Calculated mean nearest-neighbour distance and minimum direct gap of crystals that contain sulfur

For 17 crystals that contain sulfur, we worked out the mean nearest-neighbour distance and minimum direct gap. The method was revPBE+D3(BJ), and the program was CP2K 2026.2. The table shows the values. The mean atomic mass is fixed by the formula. The calculations do not change it.

| crystal | mean atomic mass (u) | mean nearest-neighbour distance (Å) | minimum direct gap (eV) |
|---|---|---|---|
| Na3SbS3 (R3c) | 41 | 2.6288 | 2.696 |
| Rb2S (antifluorite) | 68 | 3.3744 | 2.563 |
| ZnS (zinc blende) | 49 | 2.3156 | 2.322 |
| AlInS3 (Cm) | 48 | 2.3951 | 1.835 |
| Zn2SeS (P3m1) | 60 | 2.3500 | 1.667 |
| Zn5CdSeS5 (P3m1) | 57 | 2.3436 | 1.415 |
| SnS2 (P6_3mc) | 61 | 2.5898 | 1.298 |
| MgS2 (R-3m) | 29 | 2.2430 | 1.135 |
| Ga2S3 (R-3c) | 47 | 2.3710 | 0.936 |
| Cd2SeS (P-4m2) | 84 | 2.5650 | 0.889 |
| Cd2SeS (P3m1) | 84 | 2.5676 | 0.854 |
| As2S3 (C2/m) | 49 | 2.3931 | 0.826 |
| CdS (NiAs type) | 72 | 2.7138 | 0.804 |
| SbSeS (C2/m) | 78 | 2.4797 | 0.769 |
| Sn2SeS3 (Pmc2_1) | 69 | 2.6093 | 0.550 |
| Bi2Te2S (R3m) | 141 | 2.9624 | 0.521 |
| Cd2HgSe2S (I-4m2) | 103 | 2.5957 | 0.235 |

Of all the crystals, Na3SbS3 has the largest minimum direct gap (2.696 eV). Cd2HgSe2S has the smallest minimum direct gap (0.235 eV). The minimum direct gap and the mean atomic mass tend to move in opposite directions. A crystal with a larger minimum direct gap usually has a lower mean atomic mass. An exception is Rb2S. Its minimum direct gap is larger than that of Ga2S3, at 2.563 eV against 0.936 eV. Its mean atomic mass is higher, though, at 68 u against 47 u. One more exception is ZnS compared with MgS2. Its minimum direct gap is larger, 2.322 eV against 1.135 eV. Its mean atomic mass is higher, 49 u against 29 u.